## Calculated band gap, mean nearest-neighbour distance and density for crystals that contain indium

For 7 crystals that contain indium I give here the band gap, mean nearest-neighbour distance and density. The values come from my own calculations with PBE+D3(BJ), run in the unnamed code. Unlike the other columns, the mean atomic mass comes from the formula and not from any calculation.

```json
[
  {"crystal": "InSe (NiAs type)", "band gap (eV)": 0.000, "mean nearest-neighbour distance (Å)": 2.9327, "density (g/cm³)": 6.4, "mean atomic mass (u)": 96.90},
  {"crystal": "In2TeS (R3m)", "band gap (eV)": 0.148, "mean nearest-neighbour distance (Å)": 2.6996, "density (g/cm³)": 5.3, "mean atomic mass (u)": 97.32},
  {"crystal": "Ga2In2TeSe3 (R3m)", "band gap (eV)": 0.000, "mean nearest-neighbour distance (Å)": 2.6043, "density (g/cm³)": 5.4, "mean atomic mass (u)": 91.70},
  {"crystal": "GaIn3Se2S2 (Pm)", "band gap (eV)": 0.541, "mean nearest-neighbour distance (Å)": 2.5038, "density (g/cm³)": 5.0, "mean atomic mass (u)": 79.53},
  {"crystal": "Ga4In2SeS5 (Cm)", "band gap (eV)": 0.952, "mean nearest-neighbour distance (Å)": 2.4041, "density (g/cm³)": 4.4, "mean atomic mass (u)": 62.32},
  {"crystal": "GaInN2 (P-4m2)", "band gap (eV)": 0.281, "mean nearest-neighbour distance (Å)": 2.0243, "density (g/cm³)": 6.5, "mean atomic mass (u)": 53.14},
  {"crystal": "InB5N6 (P3m1)", "band gap (eV)": 0.000, "mean nearest-neighbour distance (Å)": 1.6249, "density (g/cm³)": 3.3, "mean atomic mass (u)": 21.08}
]
```

On the whole, the mean atomic mass is higher where the mean nearest-neighbour distance is larger. The mean atomic mass of InSe is lower than that of In2TeS (96.90 u against 97.32 u), even though InSe has the larger mean nearest-neighbour distance (2.9327 Å against 2.6996 Å). The mean nearest-neighbour distance ranges from 1.6249 Å for InB5N6 to 2.9327 Å for InSe.

Some of these crystals exist only on paper, and calculations like these do not show whether all of them can be made.